# A table of minimum direct gap, mean nearest-neighbour distance and energy above the bulk for sheets that contain tellurium

In this section we turn to 9 sheets that contain tellurium, whose minimum direct gap, mean nearest-neighbour distance and energy above the bulk were calculated with PBEsol+D3(BJ) using SIESTA and are set out in the table below.

| crystal | form | minimum direct gap (eV) | mean nearest-neighbour distance (Å) | energy above the bulk (J/m²) |
|---|---|---|---|---|
| BiSbTe2Se | 3 layers | 0.28 | 2.97 | 0.91 |
| Sb2As2Te5Se | 2 layers | 0.49 | 2.86 | 0.84 |
| Bi2Te3 | 3 layers | 0.49 | 3.08 | 0.82 |
| Bi3SbTe6 | single layer | 1.19 | 3.04 | 0.81 |
| BiSbTe3 | 2 layers | 0.52 | 3.05 | 0.80 |
| HgPbTeSe | single layer | 0.69 | 2.80 | 0.59 |
| InTe | single layer | 1.96 | 2.80 | 0.55 |
| Ga2In2TeSe3 | single layer | 1.25 | 2.54 | 0.49 |
| In4TeSe2S | 2 layers | 1.19 | 2.63 | 0.49 |

Among these crystals the mean nearest-neighbour distance is largest for Bi2Te3, at 3.08 Å, and smallest for Ga2In2TeSe3, at 2.54 Å. The energy above the bulk broadly follows the mean nearest-neighbour distance, so that crystals whose mean nearest-neighbour distance is larger tend to have an energy above the bulk that is higher too. Compare BiSbTe3 and Sb2As2Te5Se. Although the mean nearest-neighbour distance of BiSbTe3 is larger (3.05 Å against 2.86 Å), its energy above the bulk (0.80 J/m²) is lower than the 0.84 J/m² of Sb2As2Te5Se.